### Table: formation energy and mean nearest-neighbour distance for crystals that contain lanthanum

Below are 13 crystals that contain lanthanum with their formation energy and mean nearest-neighbour distance, as calculated in SevenNet with SevenNet-0.

```
crystal,formation energy (eV/atom),mean nearest-neighbour distance (Å)
La3Fe4Ru4B6 (Fmm2),-0.42,2.2502
LaFe2Si2 (I4/mmm),-0.66,2.4697
LaCdPd (P-62m),-0.70,2.9767
LaAs (zinc blende),-1.10,2.9373
LaYIn2O6 (P4/mmm),-2.09,2.2420
Cs2LiLaCl6 (Fm-3m),-2.23,2.8969
SrLa2Cu2O6 (I4/mmm),-2.31,2.1354
La4InCuO8 (C2/m),-2.65,2.1939
LaTiAlGeO6 (F-43m),-2.68,2.0595
LaPO4 (I4_1/amd),-3.07,1.7151
LaYTi2O6 (Fm-3m),-3.11,2.1253
LaScAl2O6 (P4/mmm),-3.11,2.0027
RbLaZrHfO6 (Cm),-3.23,2.2047
```

On the whole, the formation energy and the mean nearest-neighbour distance go up together: a higher formation energy tends to come with a larger mean nearest-neighbour distance. LaTiAlGeO6 and RbLaZrHfO6 do not follow this. The formation energy of LaTiAlGeO6 is higher (-2.68 eV/atom versus -3.23 eV/atom), but its mean nearest-neighbour distance of 2.0595 Å is smaller than the 2.2047 Å of RbLaZrHfO6.